# A table of crystals that contain calcium and their cohesive energies

VASP was used to compute the cohesive energies of 11 crystals that contain calcium with r2SCAN. The table collects the results. One column needs no calculation. The mean atomic mass comes straight from the formula.

\begin{tabular}{lrrr}
\hline
crystal & structure & cohesive energy (eV/atom) & mean atomic mass (u) \\
\hline
Ca2SiO4 & I4/mmm & 6.04 & 24.6 \\
CaF2 & Pnnm & 5.43 & 26.0 \\
BaCaO4 & Cmmm & 4.52 & 40.2 \\
CaSe & zinc blende & 4.33 & 59.5 \\
Cs2Ca2AsP & P4mm & 3.00 & 75.3 \\
CaC2 & P4\_2/mnm & 5.86 & 21.4 \\
CaTe & NiAs type & 4.07 & 83.8 \\
SrCa2O3 & Immm & 5.34 & 36.0 \\
Ca2SiGeO6 & Fm-3m & 5.70 & 27.7 \\
Ca2CdO3 & P-3m1 & 4.86 & 40.1 \\
CaC2 & C2/m & 5.91 & 21.4 \\
\hline
\end{tabular}

Ca2SiO4 has the highest cohesive energy in the table, at 6.04 eV/atom. Cs2Ca2AsP has the lowest, at 3.00 eV/atom. There is a clear trend. A higher mean atomic mass tends to come with a lower cohesive energy. A few crystals may break it. Ca2SiO4 and CaC2 (P4_2/mnm) go against the trend. The mean atomic mass is 24.6 u for Ca2SiO4 and 21.4 u for CaC2 (P4_2/mnm). But the cohesive energy is 6.04 eV/atom for Ca2SiO4 and 5.86 eV/atom for CaC2 (P4_2/mnm), so it is higher for Ca2SiO4.